This table gives calculated values of the density and formation energy for 6 crystals that contain manganese. The calculations used SOGGA and were carried out in VASP 6.6.1. The mean atomic mass requires no calculation of the crystal, since it is fixed by the chemical formula.

```
crystal,density (g/cm³),formation energy (eV/atom),mean atomic mass (u)
Mn3Al2Re (Amm2),9.362,-0.261,67.50
MnCo2Sn (Heusler),9.505,-0.163,72.88
TiMnCo4Sn2 (P4/mmm),9.115,-0.306,71.99
TiMnCo4Sn2 (P4/nmm),9.119,-0.309,71.99
MnAl2Re3 (Amm2),13.778,-0.229,111.26
MnSe (NiAs type),6.592,-0.274,66.95
```

As a rule, though with some deviations, the crystals whose density is higher are also those whose formation energy is higher. One deviation concerns TiMnCo4Sn2 (P4/nmm) and MnSe. The density is higher for TiMnCo4Sn2 (P4/nmm), at 9.119 g/cm³ against 6.592 g/cm³, but the formation energy of TiMnCo4Sn2 (P4/nmm), -0.309 eV/atom, is lower than that of MnSe, -0.274 eV/atom.

The formation energy ranges from -0.309 eV/atom for TiMnCo4Sn2 (P4/nmm) to -0.163 eV/atom for MnCo2Sn. Mn3Al2Re and MnCo2Sn have nearly the same density, 9.362 g/cm³ and 9.505 g/cm³, yet their formation energies differ clearly, at -0.261 eV/atom and -0.163 eV/atom.